Computed density and lattice parameter b across crystals of space group Amm2 that contain silver

The table below lists the density and lattice parameter b of 6 crystals of space group Amm2 that contain silver, all calculated with r2SCAN in GPAW 26.7.0.

| crystal | density (g/cm³) | b (Å) |
|---|---|---|
| LiAg3Pd2H4 | 8.07 | 4.59 |
| CuAg4AuSn2 | 10.57 | 5.87 |
| Y2Mg3Ag5 | 5.92 | 6.64 |
| Li3AgPd2H4 | 5.53 | 4.45 |
| AgAu2Sb | 13.02 | 6.90 |
| Zn3Ag5 | 9.50 | 5.75 |

There is a general tendency for a higher density to come with a larger lattice parameter b, with some exceptions. Not every crystal fits, though. Y2Mg3Ag5 has a lattice parameter b of 6.64 Å against 5.75 Å for Zn3Ag5, but its density, at 5.92 g/cm³, is lower than the 9.50 g/cm³ of Zn3Ag5. At the top of the range, the density of AgAu2Sb is highest, at 13.02 g/cm³. At the bottom sits Li3AgPd2H4, with 5.53 g/cm³.